# Densities of states near the Fermi level of crystals of space group R3 that contain oxygen

We calculated the densities of states near the Fermi level of 8 crystals of space group R3 that contain oxygen with r2SCAN, using VASP 6.6.1. The table collects the results. The geometries come from an earlier relaxation with PBEsol, not from the method used for the values. Mean atomic mass is given for reference. It is determined by the formula, not computed.

```
crystal	DOS within 0.2 eV of the Fermi level (states/eV per atom)	mean atomic mass (u)
FeRuBi2O6	0.596	67.1
Li2Nb2Te3O3	0.482	63.0
LiAgIr2O6	0.618	59.5
InNi2BiO6	0.436	53.7
FeRuSb2O6	0.458	49.6
ScFe2BiO6	0.558	46.2
Ti3InO6	0.399	35.4
ScFe2RuO6	0.329	35.4
```

The density of states near the Fermi level ranges from 0.329 states/eV per atom for ScFe2RuO6 up to 0.618 states/eV per atom for LiAgIr2O6. Crystals with a higher density of states near the Fermi level mostly have a higher mean atomic mass too. Compare ScFe2BiO6 and InNi2BiO6. The density of states near the Fermi level of ScFe2BiO6 is higher, 0.558 states/eV per atom against 0.436 states/eV per atom, but its mean atomic mass is lower: 46.2 u against 53.7 u.